Calculated values of mean nearest-neighbour distance and density follow for 11 crystals of space group C2/m. Method: MACE-MPA-0. Program: MACE 0.3.16. Note on the mass column: it is taken from the formula and was not calculated.

```
crystal     mean nearest-neighbour distance (Å)  mean atomic mass (u)  density (g/cm³)
Pt3Ge                                      2.54                   164            17.55
ZnPb4Te5                                   3.05                   153             7.68
YIn4N5                                     2.32                    62             7.66
WMoB8                                      1.90                    37             7.03
HfTi5N6                                    2.11                    42             6.96
ZnGa4Ni                                    2.48                    67             6.57
Sc3GaIn2N6                                 2.22                    43             6.10
Ge                                         2.48                    73             4.89
Zr2HfVS8                                   2.48                    56             4.13
Al4SiO8                                    1.78                    20             3.44
AlB5O                                      1.64                    14             2.68
```

The density ranges from 2.68 g/cm³ for AlB5O to 17.55 g/cm³ for Pt3Ge. The trend is positive. Crystals whose mean atomic mass is higher usually show a higher density. Compare Ge and WMoB8. Mean atomic mass: 73 u and 37 u. Density: 4.89 g/cm³ and 7.03 g/cm³. So Ge has the higher mean atomic mass but the lower density. More room per atom explains the result. The volume per atom is 24.7 Å³ for Ge and 8.6 Å³ for WMoB8. With density equal to mean atomic mass over volume per atom, Ge ends up less dense than WMoB8 despite its heavier atoms.